Using optB88-vdW in Quantum ESPRESSO 7.5, we calculated the Fermi velocities of 9 crystals of two elements, and the results are listed below. Before these calculations, the crystal structures were relaxed with PBE. The column for mean atomic mass is taken from the formula of each crystal, not from the calculations.

```
crystal	structure	mean atomic mass (u)	mean Fermi velocity (×10⁵ m/s)
TiH2	fluorite	17	1.88
TiW	Cmme	116	2.91
NbN	NiAs type	53	4.47
TaW	Cmme	182	5.80
NbW	Cmme	138	6.19
MoN	WC type	55	6.20
WN	WC type	99	6.95
Ag3Sn	Cu3Au type	111	11.25
InAg3	Cu3Au type	110	11.82
```

There is no obvious link between mean atomic mass and Fermi velocity among these crystals. At the top end of the Fermi velocity range sits InAg3 with 11.82 ×10⁵ m/s, and at the bottom end sits TiH2 with 1.88 ×10⁵ m/s.